Calculated electronic permittivity and maximum zone-centre phonon frequency without LO shift for crystals of three elements

For this part of the report, 11 crystals of three elements were calculated with r2SCAN in the unnamed code, and their electronic permittivity and maximum zone-centre phonon frequency without LO shift are given in the table.

| crystal | electronic relative permittivity | max. phonon at Γ, no LO shift (cm⁻¹) |
|---|---|---|
| Nb2MoO8 (Cmm2) | 5.42 | 951.14 |
| K3NbO8 (I-42m) | 2.66 | 911.57 |
| Zr3HfO8 (P-42m) | 4.99 | 719.85 |
| MgHfO3 (R-3) | 3.71 | 674.78 |
| LaNbS4 (I4_1/a) | 7.61 | 422.82 |
| Al5InAs6 (Pmm2) | 8.72 | 383.47 |
| LiInS2 (Pna2_1) | 4.58 | 379.59 |
| Zn3PbS4 (P3m1) | 6.23 | 335.83 |
| NbCu3Se4 (P-43m) | 6.95 | 315.83 |
| TiCoSb (half-Heusler) | 18.44 | 261.11 |
| KBiTe2 (R-3m) | 10.16 | 129.59 |

When the crystals were compared, those with a higher electronic permittivity mostly had a lower maximum zone-centre phonon frequency without LO shift. An exception to this was Nb2MoO8: its electronic permittivity (5.42) was higher than that of MgHfO3 (3.71), but its maximum zone-centre phonon frequency without LO shift (951.14 cm⁻¹) was higher than that of MgHfO3 (674.78 cm⁻¹).